**Calculated density of states near the Fermi level, volume per atom, Fermi velocity and density of crystals that contain molybdenum**

For 8 crystals that contain molybdenum, the density of states near the Fermi level, volume per atom, Fermi velocity and density were calculated in CP2K at the LDA level and are listed below.

| crystal | structure | DOS within 0.2 eV of the Fermi level (states/eV per atom) | volume per atom (Å³) | mean Fermi velocity (×10⁵ m/s) | density (g/cm³) |
|---|---|---|---|---|---|
| TiMo | Cmmm | 1.1 | 15.0 | 4.9 | 7.953 |
| CoNiMo2 | Pmmm | 0.8 | 12.3 | 3.7 | 10.406 |
| TiMoSeS | P3m1 | 0.7 | 14.9 | 3.9 | 7.106 |
| Mo2PN | P-6m2 | 0.6 | 11.8 | 4.1 | 8.368 |
| MoC | zinc blende | 0.6 | 12.3 | 4.0 | 7.262 |
| ZrMoPBr | Pmm2 | 0.5 | 18.7 | 2.5 | 6.634 |
| MoS2 | R-3m | 0.3 | 16.5 | 4.2 | 5.369 |
| MoSiC2 | P3m1 | 0.3 | 11.3 | 3.7 | 5.463 |

Crystals with a higher density mostly have a higher density of states near the Fermi level as well, though not in every case. Against the tendency, Mo2PN shows a higher density than TiMoSeS (8.368 g/cm³ vs. 7.106 g/cm³), while its density of states near the Fermi level is lower (0.6 states/eV per atom vs. 0.7 states/eV per atom).